**The defect formation energy and maximum gap near the Fermi level of point defects in crystals that contain phosphorus**

The table collects calculated defect formation energy and maximum gap near the Fermi level for 8 point defects in crystals that contain phosphorus. The method was PBEsol, and the program Quantum ESPRESSO.

```
crystal     crystal structure                                             defect  defect formation energy (eV)  max. gap near the Fermi level (eV)
CsP2H5O8                  P-1          O vacancy (site 7 of 8), cell of 31 atoms                           3.7                               5.523
Al2Ga3InP6               Pmm2          P vacancy (site 6 of 6), cell of 23 atoms                           3.4                               0.353
CdP2                   Pna2_1                       Cd vacancy, cell of 23 atoms                           2.4                               1.220
GaP                      R-3m                       Ga vacancy, cell of 27 atoms                           2.4                               0.213
Ga2AsP                    R3m   P-on-As antisite (site 1 of 2), cell of 32 atoms                          −0.2                               0.982
AlGaIn2P4                 R3m  Ga-on-In antisite (site 2 of 2), cell of 32 atoms                          −0.4                               0.829
B3PN2                      Cm          B vacancy (site 1 of 6), cell of 35 atoms                          −0.5                               0.217
AlInP2                 Pmc2_1                Al-on-In antisite, cell of 32 atoms                          −0.7                               1.448
```

The highest defect formation energy in the table belongs to the O vacancy in CsP2H5O8, at 3.7 eV, and the lowest to the Al-on-In antisite in AlInP2, at −0.7 eV. In this table, maximum gap near the Fermi level and defect formation energy show no clear relation to each other. Compare the Ga vacancy in GaP and the B vacancy in B3PN2. Their maximum gap near the Fermi level is almost equal, at 0.213 eV and 0.217 eV, whereas the defect formation energy is 2.4 eV for the one and −0.5 eV for the other.